The Debye temperature and formation energy below are computed values. We got them with PET-OMAD-S in UPET, for 10 crystals of four elements. The mean atomic mass is here for reference. It's fixed by the formula, not computed.

| crystal | mean atomic mass (u) | elastic Debye temperature (K) | formation energy (eV/atom) |
|---|---|---|---|
| Li2Al3AgTe6 (P31m) | 81 | 172.6 | -0.4604 |
| Cd4TeSeS2 (Amm2) | 90 | 185.3 | -0.5259 |
| Mg2Zn2Te3Se (Fmm2) | 80 | 207.2 | -0.6719 |
| Li2AlInSe4 (I-4) | 59 | 221.1 | -0.9472 |
| Mg4AgPd3Sb4 (P-43m) | 84 | 245.7 | -0.5375 |
| BaScGeH (P-6m2) | 64 | 285.6 | -0.5877 |
| Y2AlInN4 (P3m1) | 47 | 329.3 | -1.0459 |
| Zn4PC4N7 (P1) | 27 | 336.6 | -0.0128 |
| Ti2Nb2Si3Ge (Pmm2) | 55 | 424.0 | -0.4798 |
| YSc2AlN4 (Pmmm) | 33 | 778.5 | -1.7331 |

Put the Debye temperature next to the mean atomic mass. Mostly, when one goes up, the other goes down. Here's an exception. The Debye temperature of Mg4AgPd3Sb4, 245.7 K, is higher than the 207.2 K of Mg2Zn2Te3Se. Even so, the mean atomic mass of Mg4AgPd3Sb4 is higher: 84 u, where Mg2Zn2Te3Se has 80 u. Now group them. Crystals that contain nitrogen: 3 of them, mean Debye temperature 481.5 K. All the others: mean Debye temperature 248.8 K. Which crystal has the highest Debye temperature? That's YSc2AlN4, at 778.5 K. The lowest belongs to Li2Al3AgTe6, at 172.6 K.